Calculated Poisson's ratio and basal-plane product of resistivity and mean free path for crystals of three elements

The following table gives calculated Poisson's ratio and basal-plane product of resistivity and mean free path for 8 crystals of three elements. The calculations used PBEsol and were carried out with VASP 6.6.1.

```
crystal,Poisson's ratio,basal-plane product of resistivity and mean free path (×10⁻¹⁶ Ω m²)
CaRh2P2 (I4/mmm),0.275,28.4
ZrCo2Si2 (I4/mmm),0.254,16.3
Ti3Al2W (P4/mmm),0.295,14.9
PdPtTe4 (P-3m1),0.286,13.3
HfTiGe (P4/nmm),0.340,11.9
TiTaRu2 (P4/mmm),0.358,10.5
AlGa2Co2 (P-3m1),0.286,7.7
Ti3Cu2W (P4/mmm),0.352,7.5
```

Of the crystals listed, TiTaRu2 has the highest Poisson's ratio (0.358) and ZrCo2Si2 the lowest (0.254). As a tendency, the Poisson's ratio is lower for crystals whose basal-plane product of resistivity and mean free path is larger. One case that departs from this is HfTiGe, whose basal-plane product of resistivity and mean free path of 11.9 ×10⁻¹⁶ Ω m² exceeds the 7.7 ×10⁻¹⁶ Ω m² of AlGa2Co2, while its Poisson's ratio of 0.340 is higher than the 0.286 of AlGa2Co2. Separating the 4 crystals that contain titanium from the others gives mean values of the Poisson's ratio of 0.336 and 0.275, respectively.